For each of 10 point defects in crystals that contain carbon, we calculated the gap between filled and empty levels and defect formation energy with PBEsol, using Quantum ESPRESSO.

| crystal | crystal structure | defect | gap between filled and empty levels (eV) | defect formation energy (eV) |
|---|---|---|---|---|
| CdCO3 | R-3c | C vacancy, cell of 29 atoms | 1.522 | 6.6 |
| SiSnC2 | P6_3mc | Cu interstitial, cell of 33 atoms | 0.000 | 4.0 |
| ZnCO3 | R-3c | C interstitial, cell of 41 atoms | 1.873 | 4.8 |
| Ga2CS | Cm | Ga interstitial, +3.6% biaxial strain in the (10-10) plane, cell of 33 atoms | 0.000 | 2.7 |
| TiSi3C4 | Pmm2 | Ti vacancy, cell of 31 atoms | 0.000 | 6.5 |
| Al4C3 | R-3m | C vacancy (5-fold site), +1.5% biaxial strain in the (0001) plane, cell of 48 atoms | 0.000 | 2.6 |
| SiC5 | P3m1 | C vacancy (site 1 of 5), +0.75% biaxial strain in the (0001) plane, cell of 53 atoms | 0.328 | 0.7 |
| Si5Sn2C | Cmm2 | Sn vacancy, cell of 31 atoms | 0.000 | 1.3 |
| SiGeSn2C4 | P-4m2 | Ge-on-Si antisite, cell of 32 atoms | 1.207 | 1.1 |
| SiC | wurtzite | C-on-Si antisite, −0.75% biaxial strain in the (0001) plane, cell of 36 atoms | 2.015 | 2.9 |

With almost equal defect formation energy, 6.6 eV for the C vacancy in CdCO3 and 6.5 eV for the Ti vacancy in TiSi3C4, the two crystals still differ clearly in gap between filled and empty levels: 1.522 eV and 0.000 eV. We see no consistent pattern linking defect formation energy to gap between filled and empty levels among these crystals. Here the defects carry no charge, and the energies refer to atoms taken from or given to the pure elements.